Electron affinity and minimum direct gap for films with (11-20) faces

The electron affinity and minimum direct gap of 9 films with (11-20) faces in this table come from LDA calculations in SIESTA. Before these calculations, each structure was relaxed with PBE.

```
crystal           crystal structure             film  electron affinity (eV)  minimum direct gap (eV)
Ga2AsP(11-20)                   R3m            6.0 Å                    4.95                    0.586
AlP(11-20)                 wurtzite            7.8 Å                    3.97                    1.851
Ge(11-20)                       R-3  7.5 Å, H-capped                    3.78                    1.112
MgAl2N2(11-20)                 R-3m            4.5 Å                    3.66                    0.251
Si3Sn(11-20)                   P3m1  6.1 Å, H-capped                    3.26                    2.333
AlGaIn2N4(11-20)               P3m1            6.7 Å                    4.78                    0.951
Al2GaAsP2(11-20)               P3m1            5.9 Å                    5.14                    0.446
Zn3Se2S(11-20)                 P3m1            4.0 Å                    3.44                    2.839
AlGaAsN(11-20)                  R3m            3.5 Å                    3.43                    2.131
```

Minimum direct gap ranges from 0.251 eV for MgAl2N2(11-20) to 2.839 eV for Zn3Se2S(11-20). Crystals with a larger minimum direct gap mostly have a smaller electron affinity. Compare AlGaIn2N4(11-20) and MgAl2N2(11-20): the minimum direct gap is larger for AlGaIn2N4(11-20) (0.951 eV, against 0.251 eV), but the electron affinity is larger (4.78 eV, against 3.66 eV).